Defect formation energy, maximum shift of a host atom and outward shift of the neighbours across a set of point defects in crystals that contain lead

This update covers 9 point defects in crystals that contain lead, with the defect formation energy, maximum shift of a host atom and outward shift of the neighbours of each calculated with MACE-MPA-0 in MACE 0.3.16.

```
crystal	crystal structure	defect	defect formation energy (eV)	max. shift of a host atom (Å)	mean outward shift of neighbours (Å)
GePbC2	P3m1	C-on-Ge antisite (site 2 of 2), cell of 32 atoms	2.33	0.54	-0.123
PbSb2S3O3	Cm	Pb-on-Sb antisite, cell of 27 atoms	1.56	0.25	0.147
Pb5Sb	R32	Pb vacancy (next to 10 Pb and 2 Sb), cell of 23 atoms	0.28	0.35	-0.051
Sn4Pb2Te3Se3	P2/m	Se-on-Pb antisite (next to 4 Se and 2 Te), cell of 24 atoms	1.62	0.44	-0.036
Si3SnPbC3	–	Si-on-C antisite (site 2 of 3), sheet, cell of 32 atoms	1.99	0.40	0.324
SrYPb6	Fm-3m	Sr-on-Pb antisite, cell of 32 atoms	-0.22	0.31	0.068
CdPb5TeS5	Cm	Pb vacancy (site 5 of 5), cell of 23 atoms	1.61	0.78	0.112
ZrPbS2F2	–	Pb-on-Zr antisite, sheet, cell of 24 atoms	2.90	1.94	0.537
CaPdPb	P-62m	Pd vacancy (next to 3 Ca and 6 Pb), cell of 26 atoms	1.10	0.12	-0.028
```

On the whole, the maximum shift of a host atom follows the defect formation energy upward, although some crystals may not fit the trend. Compare the Pb-on-Sb antisite in PbSb2S3O3 with the Pb vacancy in Pb5Sb. The defect formation energy is higher for the Pb-on-Sb antisite in PbSb2S3O3 (1.56 eV against 0.28 eV), but the maximum shift of a host atom of the Pb-on-Sb antisite in PbSb2S3O3 is smaller (0.25 Å against 0.35 Å). The maximum shift of a host atom is largest for the Pb-on-Zr antisite in ZrPbS2F2 and smallest for the Pd vacancy in CaPdPb, with values of 1.94 Å and 0.12 Å.

Defects are taken as neutral throughout, and atoms are exchanged with the pure elements when computing their energies.